All values in the table were calculated with SevenNet-0 in SevenNet and give the elastic constant C12, lattice parameter a and Poisson's ratio of 10 crystals with the rock-salt structure.

| crystal | C12 (GPa) | a (Å) | Poisson's ratio |
|---|---|---|---|
| PbTe | 7.4 | 6.567 | 0.26 |
| BaS | 17.0 | 6.462 | 0.26 |
| PbS | 19.1 | 6.010 | 0.30 |
| ScSb | 29.8 | 5.914 | 0.39 |
| LaS | 41.5 | 5.877 | 0.36 |
| NaCl | 13.9 | 5.688 | 0.27 |
| SmS | 35.4 | 5.669 | 0.36 |
| LiCl | 29.7 | 5.137 | 0.27 |
| ZrC | 105.4 | 4.723 | 0.24 |
| NbC | 147.6 | 4.505 | 0.30 |

In the table, the highest elastic constant C12 belongs to NbC (147.6 GPa) and the lowest elastic constant C12 to PbTe (7.4 GPa). The crystals with a larger lattice parameter a mostly have a lower elastic constant C12. One exception is LaS, whose lattice parameter a (5.877 Å) is larger than that of LiCl (5.137 Å) while its elastic constant C12 (41.5 GPa) is higher than that of LiCl (29.7 GPa).